## Crystals of space group Pm-3 that contain germanium, with calculated density and lattice parameter a

Using VASP and PBE, the density and lattice parameter a were calculated for 6 crystals of space group Pm-3 that contain germanium. The results are tabulated below. The mean atomic mass is not a calculated result but follows directly from the chemical formula.

| crystal | density (g/cm³) | mean atomic mass (u) | a (Å) |
|---|---|---|---|
| V6SiGe | 6.366 | 51 | 4.733 |
| V6FeGe | 6.925 | 54 | 4.704 |
| V6RuGe | 7.348 | 60 | 4.767 |
| V6GeSn | 7.158 | 62 | 4.867 |
| V6OsGe | 8.676 | 71 | 4.774 |
| Nb6GaGe | 8.411 | 87 | 5.170 |

The lattice parameters a range from 4.704 Å for V6FeGe to 5.170 Å for Nb6GaGe. The mean atomic masses and lattice parameters a broadly follow each other: where the mean atomic mass is higher, the lattice parameter a is mostly larger too. V6FeGe and V6SiGe run counter to this tendency. V6FeGe has the higher mean atomic mass of the two, 54 u against 51 u, but a smaller lattice parameter a, 4.704 Å against 4.733 Å.